This table covers 16 crystals of space group P3m1. The elastic constant C13, longitudinal speed of sound and elastic constant C11 shown for each were computed with PET-OMat-S, and the runs were done in UPET.

| crystal | C13 (GPa) | longitudinal speed of sound (km/s) | C11 (GPa) |
|---|---|---|---|
| AlMoN2 | 114.57 | 7.448 | 282.7 |
| HfTi3Al2C2 | 59.25 | 6.916 | 276.2 |
| CoNi3SiGe | 104.86 | 5.737 | 313.5 |
| Al3NiPt | 80.74 | 5.726 | 228.3 |
| YGaN2 | 97.67 | 5.674 | 169.9 |
| AlCo2Cu | 78.12 | 5.663 | 233.3 |
| Co5Ni4Ag | 99.97 | 5.506 | 303.5 |
| VW3N4 | 235.11 | 5.496 | 336.3 |
| TiMoSi | 122.50 | 5.470 | 177.3 |
| MgZn2CdS4 | 39.08 | 4.953 | 89.8 |
| MgZnCd2S4 | 38.68 | 4.620 | 81.6 |
| Zn3TeS2 | 31.82 | 4.443 | 97.0 |
| Mg3Cd3TeS5 | 34.12 | 4.375 | 70.9 |
| Ga4In2Sb3As3 | 22.66 | 3.954 | 84.0 |
| InCoAgPd | 85.91 | 3.821 | 119.5 |
| NiCuSn3 | 52.45 | 3.151 | 91.6 |

As a rule, the longitudinal speed of sound is higher where the elastic constant C11 is higher, with some exceptions. The trend does not hold for VW3N4 and HfTi3Al2C2. With 336.3 GPa against 276.2 GPa, VW3N4 has the higher elastic constant C11, and still its longitudinal speed of sound, at 5.496 km/s, is lower than that of HfTi3Al2C2, at 6.916 km/s. Averaged over the 4 crystals that contain aluminium, the longitudinal speed of sound is 6.438 km/s. For the rest of the table it is 4.767 km/s. Of all the crystals listed, AlMoN2 has the highest longitudinal speed of sound (7.448 km/s) and NiCuSn3 the lowest (3.151 km/s).